Density, volume per atom and band gap for crystals that contain germanium

The table lists the density, volume per atom and band gap of 10 crystals that contain germanium, calculated with PBE0 in the unnamed plane-wave code.

| crystal | density (g/cm³) | volume per atom (Å³) | band gap (eV) |
|---|---|---|---|
| CaGeO3 (R-3) | 4.6 | 11.55 | 6.572 |
| ZnGeP2 (I-42d) | 4.1 | 20.07 | 2.617 |
| CdGeP2 (I-42d) | 4.6 | 22.43 | 2.339 |
| Zn2GePbP4 (I-4) | 5.1 | 21.92 | 1.887 |
| ZnGeAs2 (I-42d) | 5.3 | 22.71 | 1.616 |
| ZrTi3Ni4Ge4 (P-43m) | 6.9 | 15.16 | 1.494 |
| ZrNiGe (half-Heusler) | 7.4 | 16.61 | 1.459 |
| ZrTiNi2Ge2 (P-4m2) | 7.1 | 15.66 | 1.459 |
| Zr3TiNi4Ge4 (P-43m) | 7.3 | 16.14 | 1.452 |
| ZnGeSb2 (I-42d) | 5.5 | 28.56 | 1.102 |

The highest density belongs to ZrNiGe, at 7.4 g/cm³. The lowest density belongs to ZnGeP2, at 4.1 g/cm³. A higher density mostly goes with a smaller band gap in this table. Compare ZrNiGe and ZnGeSb2: density 7.4 g/cm³ against 5.5 g/cm³, band gap 1.459 eV against 1.102 eV. Despite the higher density, ZrNiGe has the larger band gap. The 4 crystals that contain zirconium have a mean density of 7.2 g/cm³, the others one of 4.9 g/cm³. Down the group, in the series ZnGeP2 4.1 g/cm³, ZnGeAs2 5.3 g/cm³, ZnGeSb2 5.5 g/cm³, the density increases step by step.